Density of states near the Fermi level and defect formation energy of point defects in crystals that contain zirconium

For 14 point defects in crystals that contain zirconium, we calculated the density of states near the Fermi level and defect formation energy. The calculations used PBEsol and were carried out in the unnamed code.

| crystal | crystal structure | defect | DOS within 0.4 eV of the Fermi level (states/eV per atom) | defect formation energy (eV) |
|---|---|---|---|---|
| ZrSi | Pnma | O interstitial, cell of 33 atoms | 0.35 | -1.99 |
| ZrTa2Nb3N6 | Cm | Zr-on-Ta antisite (site 1 of 2), cell of 36 atoms | 0.29 | -1.08 |
| ZrTi3Mo4Si8 | C2 | Zr-on-Ti antisite (site 1 of 2), cell of 32 atoms | 0.60 | 0.16 |
| Zr5S8 | R-3m | S vacancy (3-fold site), cell of 25 atoms | 0.48 | 1.01 |
| Zr8C3N5 | Cm | C vacancy (site 3 of 3), cell of 31 atoms | 0.27 | 1.34 |
| Zr6Al2Fe | P-62m | Al vacancy, cell of 26 atoms | 1.13 | 2.58 |
| Zr5Al2C3 | R-3m | Al vacancy, cell of 29 atoms | 0.43 | 2.65 |
| Zr4O | R-3 | Zr interstitial, cell of 31 atoms | 0.73 | 2.84 |
| Zr2HfTiN4 | P2/m | N vacancy (next to 1 Hf, 2 Ti and 3 Zr), cell of 31 atoms | 0.36 | 3.04 |
| Zr2Fe | I4/mcm | Zr interstitial, cell of 25 atoms | 1.09 | 3.56 |
| Zr2Al4C5 | R-3m | Al-on-Zr antisite, cell of 44 atoms | 0.16 | 3.63 |
| ZrHfSbAs | P6_3mc | Sb vacancy, cell of 31 atoms | 0.39 | 3.74 |
| ZrTaTe2Se2 | P2/m | Zr vacancy, cell of 23 atoms | 0.44 | 3.89 |
| ZrTaC2 | C2/m | C interstitial, cell of 33 atoms | 0.25 | 3.99 |

In this table, the defect formation energy and the density of states near the Fermi level show no clear relation. The mean density of states near the Fermi level comes to 0.28 states/eV per atom for the 4 crystals that contain carbon. It comes to 0.59 states/eV per atom for all the others. A similar defect formation energy does not guarantee a similar density of states near the Fermi level. The Zr interstitial in Zr2Fe and the Al-on-Zr antisite in Zr2Al4C5 show this, with defect formation energy values of 3.56 eV and 3.63 eV but density of states near the Fermi level values of 1.09 states/eV per atom and 0.16 states/eV per atom. The density of states near the Fermi level spans a range from 0.16 states/eV per atom for the Al-on-Zr antisite in Zr2Al4C5 to 1.13 states/eV per atom for the Al vacancy in Zr6Al2Fe. No defect here is charged. Atoms added or removed are exchanged with the pure elements.